Here we look at 9 crystals of space group P4/mmm. Their Grüneisen parameter, bulk modulus and transverse speed of sound were calculated with PBEsol in VASP 6.6.1 and are given in the table.

| crystal | Grüneisen parameter at 300 K | bulk modulus (GPa) | transverse speed of sound (km/s) |
|---|---|---|---|
| TiGaN2 | 2.026 | 239.2 | 4.699 |
| MgZnO2 | 1.797 | 174.3 | 4.272 |
| CaCdO2 | 1.774 | 128.0 | 3.391 |
| RuOsSi2 | 2.248 | 296.9 | 3.345 |
| ScAlRh2 | 1.844 | 180.3 | 3.269 |
| Sc2CuRu | 1.652 | 128.0 | 2.939 |
| BaCaS2 | 2.022 | 52.1 | 2.911 |
| InPt5P | 2.667 | 235.5 | 2.003 |
| Cs2HF | 1.680 | 17.1 | 1.490 |

The bulk modulus and the Grüneisen parameter mostly rise together here. MgZnO2 and BaCaS2 go against this. Although MgZnO2 has the higher bulk modulus of the two, 174.3 GPa against 52.1 GPa, its Grüneisen parameter is smaller, 1.797 against 2.022. TiGaN2 and InPt5P have nearly the same bulk modulus (239.2 GPa and 235.5 GPa) but clearly different Grüneisen parameters: 2.026 and 2.667.